This table brings together 13 germanium-doped crystals and their maximum atomic spin moment and gap between filled and empty levels. The numbers come from LDA calculations run in CP2K. The structures used here come from an earlier relaxation with r2SCAN.

```
crystal    crystal structure                             defect  max. spin moment of an atom (μB)  gap between filled and empty levels (eV)
Ag3SeNO3                 R3c         Ge-doped, cell of 32 atoms                              0.00                                      0.00
Ga2CdSe4                 I-4         Ge-doped, cell of 35 atoms                              0.17                                      0.00
ZnAlGaSe4                I-4         Ge-doped, cell of 35 atoms                              0.17                                      0.05
AlBN2                   P3m1         Ge-doped, cell of 36 atoms                              0.40                                      0.02
P                          –  Ge-doped, sheet, cell of 32 atoms                              0.44                                      0.37
ScAlO3                   R32         Ge-doped, cell of 40 atoms                              0.48                                      0.08
Na3BiO4                 P2/c         Ge-doped, cell of 32 atoms                              0.49                                      0.34
AlN                 wurtzite         Ge-doped, cell of 48 atoms                              0.50                                      0.00
MgCN2                   R-3m         Ge-doped, cell of 64 atoms                              0.58                                      0.00
Al2O3                   C2/m         Ge-doped, cell of 30 atoms                              0.59                                      0.08
BN                         –  Ge-doped, sheet, cell of 32 atoms                              0.65                                      0.92
CdS                 wurtzite         Ge-doped, cell of 48 atoms                              1.04                                      0.19
CaO                rock salt         Ge-doped, cell of 54 atoms                              1.33                                      0.00
```

We looked for a connection between the maximum atomic spin moment and the gap between filled and empty levels in these data, but there is no clear one.